# Mean nearest-neighbour distance and effective electron mass of crystals that contain tantalum

Calculated mean nearest-neighbour distance and effective electron mass for 6 crystals that contain tantalum follow. Method: r2SCAN, program: VASP.

```json
[
  {"crystal": "TaVO5", "structure": "P2_1/m", "mean nearest-neighbour distance (Å)": 1.80, "electron mass (mₑ)": 2.859},
  {"crystal": "Ta3BiN4O4", "structure": "Cm", "mean nearest-neighbour distance (Å)": 1.97, "electron mass (mₑ)": 1.755},
  {"crystal": "Ta3N5", "structure": "Imm2", "mean nearest-neighbour distance (Å)": 2.02, "electron mass (mₑ)": 1.513},
  {"crystal": "TaCu3Se4", "structure": "P-43m", "mean nearest-neighbour distance (Å)": 2.45, "electron mass (mₑ)": 1.059},
  {"crystal": "Ba3Ta2ZnO9", "structure": "P-3m1", "mean nearest-neighbour distance (Å)": 2.17, "electron mass (mₑ)": 0.841},
  {"crystal": "BaSrScTaO6", "structure": "F-43m", "mean nearest-neighbour distance (Å)": 2.18, "electron mass (mₑ)": 0.580}
]
```

A larger mean nearest-neighbour distance generally goes with a smaller effective electron mass, though not in every case. TaCu3Se4 and Ba3Ta2ZnO9 break the pattern. Mean nearest-neighbour distance: 2.45 Å for TaCu3Se4, 2.17 Å for Ba3Ta2ZnO9. Effective electron mass: 1.059 mₑ for TaCu3Se4, 0.841 mₑ for Ba3Ta2ZnO9, so the effective electron mass of TaCu3Se4 is larger. The largest mean nearest-neighbour distance in the table belongs to TaCu3Se4 (2.45 Å), the smallest to TaVO5 (1.80 Å).